Calculated minimum direct gaps of crystals of three elements

Here we look at 16 crystals of three elements. Their minimum direct gaps were calculated with LDA, using ABINIT 10.8.3, and are collected in the table. The atomic positions and cell shapes come from an earlier relaxation with PBEsol. Unlike the other columns, the mean atomic mass comes straight from the formula and not from the calculations.

| crystal | structure | mean atomic mass (u) | minimum direct gap (eV) |
|---|---|---|---|
| LiNbO3 | R3c | 29.57 | 3.487 |
| LiTaO3 | R3c | 47.18 | 3.726 |
| YAl3N4 | R-3m | 28.23 | 1.443 |
| Li6AsN | P-6m2 | 16.32 | 1.188 |
| WSnO5 | I4mm | 54.65 | 2.150 |
| LiTaSe3 | R3c | 84.96 | 0.702 |
| Ba3Pb2O7 | I4/mmm | 78.20 | 0.748 |
| LiCoO2 | P6_3mc | 24.47 | 0.832 |
| LiTaS3 | R3c | 56.81 | 0.547 |
| Ca2AsCl | P3m1 | 47.63 | 1.591 |
| MgWO4 | P2/c | 45.36 | 3.384 |
| TaNbO5 | Cm | 50.55 | 2.847 |
| SrHfO3 | P4mm | 62.82 | 3.953 |
| TaNbO5 | Pmm2 | 50.55 | 2.584 |
| KHS | Pmc2_1 | 24.06 | 2.735 |
| CsSrBr3 | Pnma | 92.05 | 4.368 |

If we sort the crystals by mean atomic mass, the minimum direct gap goes up and down without a clear pattern. In the series LiTaO3 3.726 eV, LiTaS3 0.547 eV, LiTaSe3 0.702 eV, only one element changes, but the minimum direct gap neither rises nor falls all the way.